Below are the c-axis product of resistivity and mean free path, c-axis Drude plasma energy and formation energy for 8 crystals of space group I4/mmm. All values come from PBE calculations that I ran in VASP 6.6.1.

```
crystal    c-axis product of resistivity and mean free path (×10⁻¹⁶ Ω m²)  c-axis Drude plasma energy (eV)  formation energy (eV/atom)
TlCu2S2                                                            53.125                             1.79                      -0.259
TaGa3                                                              31.041                             2.71                      -0.160
Ti2Cd                                                              29.604                             2.88                      -0.072
Zr2VN3                                                             27.361                             3.38                      -1.443
Al2CoNi2                                                           13.299                             4.21                      -0.513
LuGa2Ni2C                                                          11.615                             4.38                      -0.199
CaPd2As2                                                           10.533                             5.82                      -0.733
NiCuIr2                                                             7.164                             4.56                       0.157
```

- In general, a larger c-axis product of resistivity and mean free path goes with a lower c-axis Drude plasma energy in this set, with some exceptions.
- Not every crystal fits. Compared with NiCuIr2, CaPd2As2 has a larger c-axis product of resistivity and mean free path (10.533 ×10⁻¹⁶ Ω m² versus 7.164 ×10⁻¹⁶ Ω m²) but a higher c-axis Drude plasma energy (5.82 eV versus 4.56 eV).
- Mean c-axis product of resistivity and mean free path: 10.693 ×10⁻¹⁶ Ω m² for the 3 crystals that contain nickel, 30.333 ×10⁻¹⁶ Ω m² for the others.
- The c-axis product of resistivity and mean free path ranges from 7.164 ×10⁻¹⁶ Ω m² for NiCuIr2 to 53.125 ×10⁻¹⁶ Ω m² for TlCu2S2.